## Table of defect formation energy and density of states near the Fermi level for point defects in crystals that contain silicon

Each of the 18 point defects in crystals that contain silicon in the table has its defect formation energy and density of states near the Fermi level listed, as calculated with PBE in VASP.

<table>
<tr><th>crystal</th><th>crystal structure</th><th>defect</th><th>defect formation energy (eV)</th><th>DOS within 0.4 eV of the Fermi level (states/eV per atom)</th></tr>
<tr><td>Si11C</td><td>Pm</td><td>H interstitial, cell of 25 atoms</td><td>-0.215</td><td>0.111</td></tr>
<tr><td>NiPdSi2</td><td>P2_1/m</td><td>Ni interstitial, cell of 33 atoms</td><td>0.108</td><td>0.320</td></tr>
<tr><td>PdPtSi2</td><td>Pmc2_1</td><td>Pd-on-Si antisite (next to 4 Pd, 2 Pt and 2 Si), cell of 32 atoms</td><td>0.269</td><td>0.244</td></tr>
<tr><td>Ti2SiGe</td><td>C2/m</td><td>Ti-on-Ge antisite, cell of 32 atoms</td><td>0.346</td><td>0.707</td></tr>
<tr><td>TiNbSi4</td><td>Amm2</td><td>Ti-on-Si antisite (site 3 of 4), cell of 30 atoms</td><td>0.517</td><td>0.433</td></tr>
<tr><td>Hf4SiCN2</td><td>C2/m</td><td>C interstitial, cell of 25 atoms</td><td>0.757</td><td>0.299</td></tr>
<tr><td>Ni6SiGe</td><td>P4/mmm</td><td>Ge-on-Ni antisite (next to 8 Ni and 4 Si), cell of 32 atoms</td><td>0.898</td><td>0.565</td></tr>
<tr><td>Ni2Si</td><td>antifluorite</td><td>Si interstitial, cell of 25 atoms</td><td>1.124</td><td>0.597</td></tr>
<tr><td>Si6SnC</td><td>R3m</td><td>Sn vacancy, cell of 31 atoms</td><td>1.443</td><td>0.244</td></tr>
<tr><td>WSiGe</td><td>I4mm</td><td>Ge vacancy, cell of 26 atoms</td><td>1.735</td><td>0.348</td></tr>
<tr><td>CoNi2RuSi8</td><td>P4/mmm</td><td>Si interstitial, cell of 25 atoms</td><td>2.166</td><td>0.230</td></tr>
<tr><td>NiPdSi</td><td>P-62m</td><td>Pd-on-Si antisite (next to 3 Ni and 6 Pd), cell of 27 atoms</td><td>2.232</td><td>0.439</td></tr>
<tr><td>Si3Ge3Sn2C2</td><td>P1</td><td>Si vacancy (site 2 of 3), cell of 29 atoms</td><td>2.519</td><td>0.239</td></tr>
<tr><td>NiPtSiGe</td><td>P2_1/m</td><td>Ge-on-Pt antisite, cell of 32 atoms</td><td>2.595</td><td>0.383</td></tr>
<tr><td>Ta5Si3</td><td>P6_3/mcm</td><td>Si-on-Ta antisite (8-fold site), cell of 32 atoms</td><td>2.895</td><td>0.625</td></tr>
<tr><td>SrPtSi</td><td>P2_13</td><td>Si vacancy, cell of 23 atoms</td><td>2.946</td><td>0.419</td></tr>
<tr><td>W3MoSi8</td><td>P2/m</td><td>W vacancy (site 1 of 2), cell of 23 atoms</td><td>3.140</td><td>0.125</td></tr>
<tr><td>V2Si3C5</td><td>P3m1</td><td>C-on-Si antisite (site 2 of 3), cell of 40 atoms</td><td>3.656</td><td>0.386</td></tr>
</table>

Of all entries, the Ti-on-Ge antisite in Ti2SiGe has the highest density of states near the Fermi level (0.707 states/eV per atom) and the H interstitial in Si11C the lowest density of states near the Fermi level (0.111 states/eV per atom). Knowing the density of states near the Fermi level of a crystal in this table tells little about its defect formation energy. For the 5 crystals that contain carbon, the mean density of states near the Fermi level is 0.256 states/eV per atom. For all other crystals it is 0.418 states/eV per atom. The defect energies are for neutral defects, with atoms exchanged with the pure elements.